The table below lists the minimum optical phonon frequency, Fermi velocity and basal-plane product of resistivity and mean free path of 11 crystals of space group P4mm, calculated with PBEsol in VASP.

\begin{tabular}{lrrr}
\hline
crystal & min. optical phonon at Γ (cm⁻¹) & mean Fermi velocity (×10⁵ m/s) & basal-plane product of resistivity and mean free path (×10⁻¹⁶ Ω m²) \\
\hline
NiCu2Ir & 115 & 2.79 & 6.1 \\
NbRu2Mo & 113 & 2.85 & 6.1 \\
AlCuIrRu & 155 & 2.74 & 7.5 \\
NbW2Mo & 134 & 7.57 & 8.0 \\
CuAgIrRu & 97 & 4.34 & 8.2 \\
TiAlPtW & 116 & 3.49 & 8.3 \\
CuRuMo2 & 91 & 2.60 & 9.6 \\
Co2NiPt & 145 & 2.20 & 9.9 \\
TiAlCu2 & 179 & 3.62 & 10.9 \\
NiRuSiGe & 114 & 4.93 & 11.4 \\
Ta2CuRu & 136 & 3.95 & 13.1 \\
\hline
\end{tabular}

Among these crystals, TiAlCu2 has the highest minimum optical phonon frequency, at 179 cm⁻¹, and CuRuMo2 the lowest, at 91 cm⁻¹. The values in the table reveal no clear connection between basal-plane product of resistivity and mean free path and minimum optical phonon frequency. Averaged over the 3 crystals that contain aluminium, the minimum optical phonon frequency is 150 cm⁻¹. For the remaining crystals the mean is 118 cm⁻¹.

Not all of these crystals are necessarily accessible in practice. The calculations do not address this, and some exist only on paper.